Using the chgnet package at the CHGNet 0.3.0 level, the density and mean nearest-neighbour distance were worked out for 15 crystals that contain silicon, as the table shows. Unlike the other columns, the mean atomic mass required no calculation beyond the formula.

```
crystal       structure  mean atomic mass (u)  density (g/cm³)  mean nearest-neighbour distance (Å)
Si3N4            P6_3/m                 20.04            3.125                               1.7439
Si2GeN4          P2_1/m                 26.40            3.868                               1.7622
ZrSi5N8              Pm                 24.55            3.454                               1.7648
MgZnSiO4           C2/m                 25.97            3.965                               1.7882
Zr2SiGeO8          P2/m                 34.26            5.158                               1.9068
SiSn3O8            C2/m                 42.68            6.259                               1.9177
HfVSiC              R3m                 67.38            8.239                               2.2559
Mn3CoSi4             R3                 42.01            6.234                               2.3185
Co2NiRu2Si10        R3m                 43.97            5.270                               2.3359
MnCoSi             Pnma                 47.32            6.609                               2.3368
SiGe3            P2_1/m                 61.49            4.470                               2.4358
LiSi               Immm                 17.51            1.446                               2.4664
ZrIr2MoSi2       Pmc2_1                104.63           11.355                               2.4774
HfTiSi2          P2_1/m                 70.63            7.270                               2.5332
Zr2Si            I4/mcm                 70.18            5.937                               2.7909
```

Where the mean nearest-neighbour distance was larger, the mean atomic mass was usually higher too. Not every pair followed this tendency. LiSi had the larger mean nearest-neighbour distance (2.4664 Å against 1.9177 Å for SiSn3O8), yet its mean atomic mass was lower: 17.51 u against 42.68 u. The mean nearest-neighbour distance hardly separated SiGe3 from LiSi (2.4358 Å against 2.4664 Å). The mean atomic mass did, at 61.49 u against 17.51 u.